**Computed density of states near the Fermi level and defect formation energy for point defects in crystals that contain calcium**

What follows is a set of 9 point defects in crystals that contain calcium, with the density of states near the Fermi level and defect formation energy of each worked out by calculation with PBEsol in VASP.

| crystal | crystal structure | defect | DOS within 0.4 eV of the Fermi level (states/eV per atom) | defect formation energy (eV) |
|---|---|---|---|---|
| CaTiB4C4 | P4/m | Ti vacancy, cell of 39 atoms | 0.168 | 3.629 |
| CaGaGe | P6_3/mmc | Ge-on-Ga antisite, cell of 36 atoms | 0.234 | 0.442 |
| CaCuP | P6_3/mmc | Cu-on-P antisite, cell of 24 atoms | 0.243 | 3.190 |
| CaAu5 | F-43m | O interstitial, cell of 25 atoms | 0.270 | -0.382 |
| Ca2Al7Cu | P4mm | Ca vacancy (next to 16 Al), cell of 39 atoms | 0.310 | 2.750 |
| Ca2AgAuSb4 | P-4m2 | Ca-on-Sb antisite (site 1 of 3), cell of 32 atoms | 0.464 | -0.371 |
| CaIrO3 | Cmcm | O vacancy (5-fold site), cell of 29 atoms | 0.507 | 3.251 |
| CaAg | Cmcm | Ca vacancy, cell of 23 atoms | 0.515 | 1.506 |
| CaLaCd2 | Heusler | La-on-Cd antisite, cell of 32 atoms | 0.826 | 1.692 |

No crystal in the table has a defect formation energy above that of the Ti vacancy in CaTiB4C4, which comes to 3.629 eV, and none falls below that of the O interstitial in CaAu5, at -0.382 eV. Knowing the defect formation energy of a crystal in this table tells one little about its density of states near the Fermi level. A similar defect formation energy need not mean a similar density of states near the Fermi level. The Cu-on-P antisite in CaCuP and the O vacancy in CaIrO3 are all but level on defect formation energy, at 3.190 eV and 3.251 eV, but their density of states near the Fermi level comes to 0.243 states/eV per atom and 0.507 states/eV per atom respectively.